**Log entry, films with (100) faces: surface energy, band gap and electron affinity**

The table below lists the surface energy, band gap and electron affinity of 12 films with (100) faces, all calculated with PBEsol in GPAW 26.7.0.

```
crystal          crystal structure    film  surface energy (J/m²)  band gap (eV)  electron affinity (eV)
MgCu2O3(100)                  Pmmn   8.0 Å                  0.872           0.18                     4.4
Si3GeC2(100)                  Imm2   9.6 Å                  1.512           0.56                     4.8
In2O3(100)                    C2/m  17.4 Å                  0.899           0.76                     5.7
ZnTl2GeSe4(100)              I-42m   4.0 Å                  0.322           0.84                     4.5
In3SbP2(100)                 I-4m2   4.3 Å                  0.471           1.01                     3.8
AlGa2As2P(100)               I-4m2   7.9 Å                  0.811           1.05                     4.1
Al2InSbAs2(100)               Imm2   4.2 Å                  0.538           1.41                     3.8
NbNO(100)                   I4_1md   7.8 Å                  0.792           1.43                     5.0
HfO2(100)                   Pca2_1  10.5 Å                  2.921           2.21                     1.7
KLaTiO4(100)                P4/nmm   9.5 Å                  0.872           2.52                     2.0
ScNbO4(100)                 Pmn2_1   5.1 Å                  0.938           3.16                     3.5
K2MgCl4(100)                I4/mmm   9.8 Å                  0.180           4.53                     1.8
```

The band gap ranges from 0.18 eV for MgCu2O3(100) up to 4.53 eV for K2MgCl4(100). If you sort by electron affinity, you will see the band gap fall as the electron affinity rises for most of the crystals, though not for every one. For NbNO(100) and MgCu2O3(100) the rule breaks down. The electron affinity is 5.0 eV for NbNO(100) and 4.4 eV for MgCu2O3(100), while the band gap is 1.43 eV for NbNO(100) and 0.18 eV for MgCu2O3(100), so the band gap of NbNO(100) is larger. Another case is ScNbO4(100) against HfO2(100). With 3.5 eV, ScNbO4(100) has a larger electron affinity than HfO2(100) with 1.7 eV, and still the band gap of ScNbO4(100), 3.16 eV, is larger than that of HfO2(100), 2.21 eV.